# Crystals that contain rubidium: calculated volume per atom and band gap

For 7 crystals that contain rubidium we calculated the volume per atom and band gap with PBEsol, using GPAW 26.7.0. The results are collected in the table below. The mean atomic mass is listed for reference only. It is taken from the formula and was not calculated.

<table>
<tr><th>crystal</th><th>structure</th><th>volume per atom (Å³)</th><th>mean atomic mass (u)</th><th>band gap (eV)</th></tr>
<tr><td>Rb2Ti2Cu2PN3</td><td>Fmm2</td><td>18.29</td><td>46.68</td><td>0.59</td></tr>
<tr><td>Rb2AgBiF6</td><td>Fm-3m</td><td>19.66</td><td>60.18</td><td>2.28</td></tr>
<tr><td>Rb2CdICl3</td><td>Immm</td><td>35.29</td><td>73.80</td><td>2.40</td></tr>
<tr><td>CsRbCd2Br6</td><td>Fm-3m</td><td>32.63</td><td>92.26</td><td>0.69</td></tr>
<tr><td>Rb2Ge2I3Br3</td><td>Cm</td><td>36.99</td><td>93.66</td><td>0.44</td></tr>
<tr><td>RbBa3</td><td>P6_3/mmc</td><td>64.30</td><td>124.36</td><td>0.00</td></tr>
<tr><td>RbAu</td><td>CsCl type</td><td>32.71</td><td>141.22</td><td>0.00</td></tr>
</table>

Sorting by volume per atom and by mean atomic mass gives broadly similar orders, since crystals with a larger volume per atom tend to have a higher mean atomic mass. A counterexample: Rb2Ge2I3Br3 (volume per atom 36.99 Å³, mean atomic mass 93.66 u) and RbAu (volume per atom 32.71 Å³, mean atomic mass 141.22 u). The volume per atom of Rb2Ge2I3Br3 is larger, yet its mean atomic mass is lower. Of the crystals listed, RbBa3 has the largest volume per atom (64.30 Å³) and Rb2Ti2Cu2PN3 has the smallest volume per atom (18.29 Å³). With almost equal volume per atom, 32.63 Å³ for CsRbCd2Br6 and 32.71 Å³ for RbAu, the two crystals still differ clearly in mean atomic mass, at 92.26 u and 141.22 u.